Effective electron mass, effective hole mass and density of crystals that contain arsenic

Calculated values of effective electron mass, effective hole mass and density for 9 crystals that contain arsenic are collected in the table. The calculations used PBEsol in the unnamed plane-wave code.

<table>
<tr><th>crystal</th><th>electron mass (mₑ)</th><th>hole mass (mₑ)</th><th>density (g/cm³)</th></tr>
<tr><td>MgZnGe2As4 (I-4)</td><td>0.03</td><td>0.07</td><td>4.72</td></tr>
<tr><td>AlGa2InAs4 (P-4m2)</td><td>0.03</td><td>0.07</td><td>5.02</td></tr>
<tr><td>AlGa4InAs6 (Cm)</td><td>0.03</td><td>0.08</td><td>5.12</td></tr>
<tr><td>Ga5SbAs2P2 (Imm2)</td><td>0.05</td><td>0.10</td><td>5.00</td></tr>
<tr><td>Al2Ga2InAs5 (Imm2)</td><td>0.05</td><td>0.13</td><td>4.77</td></tr>
<tr><td>Ga2AsP (P2_1/m)</td><td>0.19</td><td>0.16</td><td>4.73</td></tr>
<tr><td>Al3InSb2AsP (Cm)</td><td>0.28</td><td>0.17</td><td>4.29</td></tr>
<tr><td>AlGa3As2P2 (P-1)</td><td>0.22</td><td>0.22</td><td>4.28</td></tr>
<tr><td>Al3In2As3P2 (Imm2)</td><td>0.33</td><td>0.37</td><td>4.18</td></tr>
</table>

AlGa4InAs6 shows the highest density here (5.12 g/cm³), Al3In2As3P2 the lowest (4.18 g/cm³). A tendency is clear: where the density is higher, the effective electron mass is mostly smaller. Against the trend, the effective electron mass of Ga5SbAs2P2 (0.05 mₑ) is larger than that of MgZnGe2As4 (0.03 mₑ), even though the density of Ga5SbAs2P2 is higher, 5.00 g/cm³ against 4.72 g/cm³. Taking the 6 crystals that contain gallium as one group, their mean density is 4.82 g/cm³, against 4.40 g/cm³ for the rest.